**Calculated effective hole mass, density and effective electron mass of crystals of four elements**

The table lists the effective hole mass, density and effective electron mass of 10 crystals of four elements. All values were calculated with PBEsol in VASP 6.6.1.

\begin{tabular}{lrrrr}
\hline
crystal & structure & hole mass (mₑ) & density (g/cm³) & electron mass (mₑ) \\
\hline
LaScBe2O5 & Cc & 1.232 & 4.8 & 1.34 \\
LuGe3H3O6 & R3m & 2.607 & 4.5 & 0.81 \\
AgCNO & R3m & 1.197 & 4.3 & 0.70 \\
YNbPb2O6 & Amm2 & 0.684 & 7.4 & 0.44 \\
YAlGa2N4 & I-4 & 1.734 & 5.2 & 0.25 \\
ScAl3Ga4N8 & Pm & 0.736 & 4.7 & 0.25 \\
Rb2AlInSe4 & I-42m & 0.603 & 4.6 & 0.24 \\
Zn3Cd2SeS4 & Cm & 0.305 & 4.8 & 0.13 \\
Mg2Cd4Te3Se3 & P3m1 & 0.249 & 5.0 & 0.09 \\
AlGa3In8P12 & P1 & 0.162 & 4.5 & 0.08 \\
\hline
\end{tabular}

No crystal in the table exceeds the density of YNbPb2O6, which is 7.4 g/cm³. None falls below that of AgCNO, which is 4.3 g/cm³. A crystal's effective electron mass gives no clear hint of its density in this set.